### Single layers compared by mean nearest-neighbour distance and band gap

Each row is one of 8 single layers. The columns give mean nearest-neighbour distance and band gap. Every value was calculated with WC, using ABINIT.

```
crystal  mean nearest-neighbour distance (Å)  band gap (eV)
TiS2                                    2.41            0.0
MoSe2                                   2.52            1.6
BSb                                     2.14            0.3
BN                                      1.45            4.7
HfS2                                    2.53            1.1
ZrS2                                    2.55            1.1
MoTe2                                   2.72            1.2
SnS2                                    2.57            1.5
```

For mean nearest-neighbour distance, MoTe2 leads with 2.72 Å. BN comes last with 1.45 Å. Knowing the mean nearest-neighbour distance of a crystal here says little about its band gap.